## The formation energy, volume per atom and bulk modulus of crystals that contain phosphorus from calculation

For 12 crystals that contain phosphorus I computed the formation energy, volume per atom and bulk modulus with PBE. The calculations were carried out in VASP, and the table summarizes the results.

| crystal | structure | formation energy (eV/atom) | volume per atom (Å³) | bulk modulus (GPa) |
|---|---|---|---|---|
| ZrCoP2 | P4/nmm | -0.972 | 14.40 | 160 |
| Nb2AsP | Imm2 | -0.855 | 16.83 | 175 |
| Al2PN | R3m | -0.670 | 15.28 | 109 |
| K2NaAlP2 | Ibam | -0.566 | 25.76 | 25 |
| Al3Ga2AsP4 | R3m | -0.511 | 21.39 | 77 |
| GaRu2P | P2_1 | -0.412 | 13.97 | 174 |
| Ga3InP4 | P-43m | -0.355 | 22.17 | 71 |
| K2Ge2SbP | P3m1 | -0.249 | 29.54 | 29 |
| AlGa3Sb2P2 | Amm2 | -0.242 | 25.15 | 59 |
| GaInSbP | Pmm2 | -0.155 | 28.11 | 50 |
| GaP | WC type | 0.118 | 17.95 | 73 |
| InBAsP | Pmm2 | 0.139 | 19.40 | 82 |

The calculated bulk modulus is lowest for K2NaAlP2, with 25 GPa, and highest for Nb2AsP, with 175 GPa. I observe a general tendency for the bulk modulus to be lower in crystals whose volume per atom is larger, with some exceptions.

I find a departure from this tendency in Nb2AsP and ZrCoP2. The volume per atom is 16.83 Å³ for Nb2AsP and 14.40 Å³ for ZrCoP2, so it is larger for Nb2AsP, yet the bulk modulus of Nb2AsP, 175 GPa, is higher than the 160 GPa of ZrCoP2. Of the crystals in the table, 3 contain antimony. Their bulk modulus averages 46 GPa, against 105 GPa for all others.